Computed minimum direct gaps of selected crystals that contain mercury

Listed are 9 crystals that contain mercury with their minimum direct gaps, as calculated by TASK in GPAW. Structures relaxed previously with PBE were used for these calculations. Mean atomic masses are given for reference and were obtained from the formulae, not from the calculations.

```
crystal,structure,minimum direct gap (eV),mean atomic mass (u)
Mg3HgS4,Cm,2.880,50
Zn3HgS4,Cm,2.368,66
ZnHgS2,P6_3mc,1.548,83
CaHgPbSe3,P-6,0.951,114
HgZnTe2,P6_3mc,0.791,130
Zn2Hg2Te3Se,Pmm2,0.759,124
Zn2HgSeS2,P3m1,0.683,79
Cd2Hg2Te3Se,Pmm2,0.615,136
CdHgTeSe,I-4m2,0.526,130
```

For Mg3HgS4, a minimum direct gap of 2.880 eV is obtained, the largest in the table. The smallest, 0.526 eV, is obtained for CdHgTeSe. On the whole, the mean atomic mass is lower where the minimum direct gap is larger, although the tendency is not strict. An exception is seen for CaHgPbSe3 and Zn2HgSeS2: CaHgPbSe3 has the larger minimum direct gap of the two (0.951 eV against 0.683 eV), yet its mean atomic mass is higher (114 u against 79 u).